### Crystals with the rock-salt structure: mean nearest-neighbour distance, transverse speed of sound, elastic constant C12 and shear modulus

Below are mean nearest-neighbour distance, transverse speed of sound, elastic constant C12 and shear modulus for 6 crystals with the rock-salt structure. The values were computed with PBEsol+D3(BJ), using SIESTA.

| crystal | mean nearest-neighbour distance (Å) | transverse speed of sound (km/s) | C12 (GPa) | shear modulus (GPa) |
|---|---|---|---|---|
| MgO | 2.1008 | 6.296 | 81.61 | 143 |
| SrO | 2.5453 | 3.575 | 46.58 | 67 |
| MgS | 2.5719 | 4.726 | 33.99 | 61 |
| MgSe | 2.7093 | 3.436 | 29.94 | 51 |
| NaCl | 2.7565 | 2.779 | 9.97 | 18 |
| NaBr | 2.9063 | 2.066 | 8.88 | 15 |

Ranking the crystals by elastic constant C12 gives the same ranking as by shear modulus, with no exception. Down one group, with the other element fixed, the elastic constant C12 decreases step by step: MgO 81.61 GPa, MgS 33.99 GPa, MgSe 29.94 GPa. The 3 crystals that contain magnesium have a mean elastic constant C12 of 48.51 GPa, the others one of 21.81 GPa.